## Crystals that contain titanium: density, formation energy and volume per atom

For 8 crystals that contain titanium, density, formation energy and volume per atom were computed at the PBE level with the unnamed plane-wave code, as listed below. Unlike the other columns, mean atomic mass follows directly from the formula.

| crystal | structure | density (g/cm³) | mean atomic mass (u) | formation energy (eV/atom) | volume per atom (Å³) |
|---|---|---|---|---|---|
| TiFe2SnH2 | Amm2 | 7.098 | 46.71 | 0.0829 | 10.9 |
| Y2TiAlO6 | P4/mmm | 5.251 | 34.87 | -3.0326 | 11.0 |
| Ti2GaCuO6 | P4/mmm | 4.742 | 32.50 | -1.7030 | 11.4 |
| LaTi2AgO6 | P4/mmm | 6.082 | 43.85 | -2.7133 | 12.0 |
| Ti8Mn4BeOs3 | Pm-3m | 8.839 | 73.90 | -0.4082 | 13.9 |
| TiMnAsP | P3m1 | 5.567 | 52.18 | -0.7052 | 15.6 |
| ZrTi3Si4 | Cmc2_1 | 4.589 | 43.40 | -0.7903 | 15.7 |
| Ti5SnAs6 | C2/m | 5.978 | 67.30 | -0.6370 | 18.7 |

Ti8Mn4BeOs3 has the highest density in the table, 8.839 g/cm³, and ZrTi3Si4 the lowest, 4.589 g/cm³. Where the mean atomic mass is higher, the density is usually higher too. Counterexample: TiMnAsP, mean atomic mass 52.18 u, density 5.567 g/cm³, against LaTi2AgO6, mean atomic mass 43.85 u, density 6.082 g/cm³. The mean atomic mass is higher for TiMnAsP, the density lower. The heavier atoms of TiMnAsP do not make it denser than LaTi2AgO6. Each atom in TiMnAsP occupies 15.6 Å³, against 12.0 Å³ in LaTi2AgO6, and density is mean atomic mass over volume per atom. Calculations of this kind do not show whether all of these crystals can be made. Some of them exist only on paper.